Here we list bulk modulus and elastic constant C11 for 9 crystals that contain lead. The calculations used SevenNet-0 and were run in SevenNet.

\begin{tabular}{lrrr}
\hline
crystal & structure & bulk modulus (GPa) & C11 (GPa) \\
\hline
LaPbO & P4/nmm & 50.97 & 87.02 \\
Sc4AgPb & P-6m2 & 70.03 & 84.91 \\
Sr2TiPbO6 & Fm-3m & 127.00 & 231.22 \\
Si2PbN4 & I-42d & 151.44 & 221.67 \\
SnPb3Te3Se & P4/mmm & 39.83 & 65.76 \\
SnPb3Se4 & P4/mmm & 41.61 & 65.62 \\
Zr2SnPbO6 & R3m & 102.18 & 193.98 \\
Sr2HfPbO6 & P4/mmm & 130.59 & 225.76 \\
Sc4HgPb & P-6m2 & 69.33 & 88.98 \\
\hline
\end{tabular}

As a rule of thumb, a higher bulk modulus comes with a higher elastic constant C11 in this table. Some crystals do not follow it. The trend does not hold for Si2PbN4 and Sr2TiPbO6. Bulk modulus: 151.44 GPa for Si2PbN4, 127.00 GPa for Sr2TiPbO6. Elastic constant C11: 221.67 GPa for Si2PbN4, 231.22 GPa for Sr2TiPbO6. So Si2PbN4 has the higher bulk modulus, but its elastic constant C11 is lower. Mean bulk modulus: 61.21 GPa for the 3 crystals that contain tin, 99.89 GPa for the others.